The table below lists the effective electron mass and minimum direct gap of 6 crystals of space group R3, as I calculated them with PW91 in SIESTA 5.4.2. The crystal structures come from an earlier relaxation with PBEsol. The mean atomic mass is listed for reference and follows from the formula alone. Not all of the crystals here are known to be makeable, and calculations of this kind do not decide it. Some exist only on paper.

```
crystal     electron mass (mₑ)  mean atomic mass (u)  minimum direct gap (eV)
TaNbAg2O6                0.595                    59                      1.7
Al2GaInS6                0.170                    43                      1.8
LiTaNbAgO6               1.403                    48                      2.1
NaLiTaNbO6               1.051                    40                      3.1
Al2GaInO6                0.314                    33                      3.2
Sc2AlGaO6                2.309                    28                      4.5
```

The minimum direct gap of Sc2AlGaO6, 4.5 eV, is the largest in the table, and that of TaNbAg2O6, 1.7 eV, is the smallest. The minimum direct gap and the mean atomic mass tend to move in opposite directions, with some exceptions. I note LiTaNbAgO6 and Al2GaInS6 as one departure from the rule. The minimum direct gap of LiTaNbAgO6 (2.1 eV) is larger than that of Al2GaInS6 (1.8 eV), and still its mean atomic mass, 48 u, is higher than 43 u.